I calculated the gap between filled and empty levels, outward shift of the neighbours and maximum shift of a host atom of 9 point defects in crystals that contain selenium with PBE+D3(BJ), using GPAW, and the values are collected in the table below.

```
crystal    crystal structure                                                                              defect  gap between filled and empty levels (eV)  mean outward shift of neighbours (Å)  max. shift of a host atom (Å)
GaIn3Se4                P3m1                                          In vacancy (site 1 of 3), cell of 31 atoms                                       0.0                                -0.766                          1.351
Ga4Se3S                 P3m1  Se vacancy (site 2 of 3), +2% biaxial strain in the (0001) plane, cell of 31 atoms                                       0.3                                -0.184                          0.187
WMoSe2S2               P-6m2                                                         S vacancy, cell of 23 atoms                                       0.3                                -0.040                          0.044
WSeS                      Cm                                  W vacancy (next to 1 S and 5 Se), cell of 23 atoms                                       0.0                                -0.026                          0.496
WMoSe4                  Pmma                                                  Mo-on-W antisite, cell of 24 atoms                                       0.8                                -0.003                          0.005
W2MoSe2S4               P3m1                                    Mo-on-W antisite (site 1 of 2), cell of 36 atoms                                       0.7                                -0.003                          0.007
Hf5SeS9                 P3m1                                    Se-on-S antisite (site 9 of 9), cell of 45 atoms                                       0.4                                 0.041                          0.048
Mo4Se7S                   Pm                                   Se-on-Mo antisite (site 1 of 4), cell of 24 atoms                                       0.0                                 0.093                          0.200
Ga4TeSe2S               P3m1                                   Te-on-Ga antisite (site 2 of 4), cell of 32 atoms                                       0.1                                 0.267                          0.969
```

Among the 4 crystals that contain molybdenum, the mean gap between filled and empty levels is 0.5 eV, compared with 0.2 eV for the remaining ones. There is a loose tendency for crystals with a larger gap between filled and empty levels to have a smaller maximum shift of a host atom. I'd point out the Te-on-Ga antisite in Ga4TeSe2S and the Se-on-Mo antisite in Mo4Se7S as a counterexample. The Te-on-Ga antisite in Ga4TeSe2S has a gap between filled and empty levels of 0.1 eV and the Se-on-Mo antisite in Mo4Se7S one of 0.0 eV, while their maximum shifts of a host atom are 0.969 Å and 0.200 Å, so the maximum shift of a host atom of the Te-on-Ga antisite in Ga4TeSe2S is larger.